# Calculated volume per atom and formation energy across crystals of four elements

Below are 18 crystals of four elements. For each one the table gives the volume per atom and formation energy, as calculated with PET-OMAD-S in UPET 0.3.1.

| crystal | structure | volume per atom (Å³) | formation energy (eV/atom) |
|---|---|---|---|
| Au2SiSbP | Amm2 | 21.1 | 0.2119 |
| Ta3NbSi4C8 | I-4m2 | 12.2 | 0.1455 |
| Al2Ga2As3P | P-4m2 | 22.2 | -0.3998 |
| TiVSiGe | Cmm2 | 14.1 | -0.4100 |
| La4LuSc3Si4 | C2/m | 24.6 | -0.5939 |
| Al3Ga3Sb5N | Pmm2 | 25.1 | 0.0323 |
| Ca3Hg3AsP2 | P-6 | 22.2 | -0.6344 |
| GaIn6As2P5 | I4mm | 20.9 | -0.0221 |
| Zn4Si3GeN8 | P-4 | 10.5 | -0.7770 |
| ScTaGe2S6 | Fm-3m | 21.9 | -0.3950 |
| Bi3SbTe3Se3 | Cm | 30.3 | -0.2707 |
| GaCuTeSe | P4/mmm | 19.9 | -0.1447 |
| Hg2SnPbS4 | Cmmm | 22.2 | -0.2898 |
| Rb2PbPBr | Cmmm | 37.4 | -0.5538 |
| NaLi2Y3S6 | C2/m | 20.5 | -1.9066 |
| Mg4SiGe3Se12 | R3 | 22.0 | -0.5146 |
| Y2GaSn2As | Amm2 | 23.0 | -0.6894 |
| Au2PbSbP | Amm2 | 25.1 | 0.0663 |

Of all entries, Au2SiSbP has the highest formation energy at 0.2119 eV/atom, and NaLi2Y3S6 has the lowest formation energy at -1.9066 eV/atom. For these crystals, volume per atom and formation energy do not follow each other in any clear way.

These calculations do not tell us whether all of these crystals can actually be made, and some of them exist only on paper.